## Results for crystals that contain oxygen: elastic constant C44 and formation energy

The following table contains the calculated elastic constant C44 and formation energy for 11 crystals that contain oxygen. All values were obtained with LDA in SIESTA.

```
crystal	C44 (GPa)	formation energy (eV/atom)
InAgO (P4/mmm)	4.2	-0.389
LiCu3O2 (R-3m)	4.8	-0.902
InAuO2 (R-3m)	12.6	-1.206
InAgO2 (R-3m)	7.2	-1.288
AgPO3 (R-3)	26.0	-1.751
KBa2BrO6 (Fm-3m)	34.5	-1.852
Ba2LiBrO6 (Fm-3m)	84.5	-1.931
ReMoO6 (P4/mmm)	64.4	-2.179
NbPbO3 (cubic perovskite)	16.4	-2.426
Sr2CaMoO6 (Fm-3m)	32.9	-3.133
ZrO2 (fluorite)	89.5	-4.007
```

A tendency was seen for the formation energy to be lower in crystals with a higher elastic constant C44. An exception was KBa2BrO6, whose elastic constant C44 of 34.5 GPa exceeded the 16.4 GPa of NbPbO3, while its formation energy of -1.852 eV/atom was higher than the -2.426 eV/atom of NbPbO3. Ba2LiBrO6 and Sr2CaMoO6 also ran counter to the tendency, in that Ba2LiBrO6 had a higher elastic constant C44 than Sr2CaMoO6 (84.5 GPa and 32.9 GPa, respectively) but a formation energy that was higher (-1.931 eV/atom compared with -3.133 eV/atom).